The table lists the band gap and ionisation energy of 9 films that contain gallium, calculated with PBEsol in Quantum ESPRESSO.

| crystal | crystal structure | film | band gap (eV) | ionisation energy (eV) |
|---|---|---|---|---|
| AlGa2AsP2(11-20) | P3m1 | 5.9 Å | 0.294 | 5.4 |
| Ga5InN6(10-10) | P31m | 9.7 Å | 1.486 | 6.0 |
| Al4GaP5(100) | Imm2 | 7.7 Å | 1.303 | 5.7 |
| Ga5Sb2As3(110) | – | 10 Å, Sb at the surface | 0.284 | 4.5 |
| GaInBAs3(11-20) | P3m1 | 5.8 Å | 0.398 | 4.7 |
| AlGa3As2P2(010) | Cm | 7.9 Å | 1.051 | 5.3 |
| Ga2O3(10-11) | R-3c | 8.3 Å | 2.000 | 7.4 |
| AlGaSbP(11-20) | P3m1 | 8.2 Å | 1.183 | 5.1 |
| Ga5InAs6(10-10) | P31m | 6.1 Å | 0.885 | 5.4 |

Crystals with a higher ionisation energy mostly have a larger band gap as well. Compare AlGa2AsP2(11-20) and AlGaSbP(11-20): the ionisation energy is 5.4 eV for AlGa2AsP2(11-20) and 5.1 eV for AlGaSbP(11-20), while the band gap is 0.294 eV and 1.183 eV. So the crystal with the higher ionisation energy here has the smaller band gap.